**Minimum direct gaps for a set of crystals that contain calcium**

rSCAN calculations in GPAW give the minimum direct gaps of the 10 crystals that contain calcium listed here. All structures had first been relaxed, using PBEsol. The mean atomic mass needs no calculation beyond the formula.

| crystal | structure | mean atomic mass (u) | minimum direct gap (eV) |
|---|---|---|---|
| CaAl2Se4 | I-4 | 58.56 | 3.6 |
| SrCaPI | Pmm2 | 71.39 | 1.5 |
| Na3CaLuSe4 | P-43m | 66.66 | 3.2 |
| Na3CaLaSe4 | P-43m | 62.65 | 3.1 |
| Ca2ZrSnO6 | Fm-3m | 38.61 | 4.6 |
| CaCdAsBr | P-6m2 | 76.83 | 0.2 |
| Na3CaYSe4 | P-43m | 57.09 | 3.3 |
| Ca2TiSnO6 | Pmm2 | 34.27 | 3.7 |
| CaO | rock salt | 28.04 | 4.6 |
| SrCaTi2O6 | Imm2 | 31.94 | 2.7 |

- Averaged over the 4 crystals that contain oxygen, the minimum direct gap is 3.9 eV, against 2.5 eV for the others.
- Mean atomic mass and minimum direct gap tend to move in opposite directions, a higher mean atomic mass mostly paired with a smaller minimum direct gap.
- Exceptions exist. For CaAl2Se4, the mean atomic mass is 58.56 u and the minimum direct gap 3.6 eV, for SrCaTi2O6 they are 31.94 u and 2.7 eV, so the mean atomic mass of CaAl2Se4 is higher while its minimum direct gap is larger.